# Table of density and band gap for crystals that contain lithium

This table collects calculated density and band gap for 9 crystals that contain lithium. The method throughout is PBE, and the program is VASP.

```
crystal      structure  density (g/cm³)  band gap (eV)
K5LiS3           P-62m            1.697           1.60
Na3Li2Cl5         C2/m            2.089           5.30
LiMnPO4            I-4            2.894           2.62
Li3In       Cu3Au type            2.974           0.00
Li2Ag              R3m            3.841           0.00
LiCuIBr            R3m            4.217           1.21
Li5TaO5           C2/m            4.486           3.74
LiZn2InSe4       I-42m            4.694           1.36
Li4TaSbO6           C2            5.379           3.08
```

Among these crystals the density is highest for Li4TaSbO6 and lowest for K5LiS3, with values of 5.379 g/cm³ and 1.697 g/cm³. No clear connection between the band gap and the density can be seen in these data. Calculated band gaps at the PBE level are usually below the measured ones. It should be kept in mind that not every crystal listed here is known to be makeable. Some have so far been studied only in calculations.